What follows is a table of 9 crystals of space group P31m that contain arsenic with their lattice parameter a, bulk modulus and Poisson's ratio. None of the values is measured. All were calculated at the PET-OMAD-S level using UPET.

| crystal | a (Å) | bulk modulus (GPa) | Poisson's ratio |
|---|---|---|---|
| Sr3Zn6SbAs5 | 7.337 | 56 | 0.268 |
| AlGa2In3As6 | 7.178 | 59 | 0.287 |
| Al6AsN5 | 5.650 | 164 | 0.272 |
| Al3Ga3As5N | 6.644 | 78 | 0.273 |
| In6Sb3As2P | 7.649 | 47 | 0.311 |
| In6Sb3AsP2 | 7.599 | 49 | 0.309 |
| Sr3Zn6Sb5As | 7.659 | 48 | 0.351 |
| Sr3Zn6Sb3AsP2 | 7.401 | 54 | 0.323 |
| Al6AsP2N3 | 6.022 | 112 | 0.319 |

The bulk modulus spans from 47 GPa for In6Sb3As2P up to 164 GPa for Al6AsN5. The lattice parameter a and the bulk modulus tend to run against each other. Where the lattice parameter a is larger, the bulk modulus is mostly lower. The tendency does not always hold. For Sr3Zn6Sb5As the lattice parameter a is 7.659 Å, for In6Sb3As2P it is 7.649 Å. The bulk modulus of Sr3Zn6Sb5As is 48 GPa, which is higher than the 47 GPa of In6Sb3As2P. If we separate out the 3 crystals that contain nitrogen, their mean bulk modulus is 118 GPa, against 52 GPa for the rest.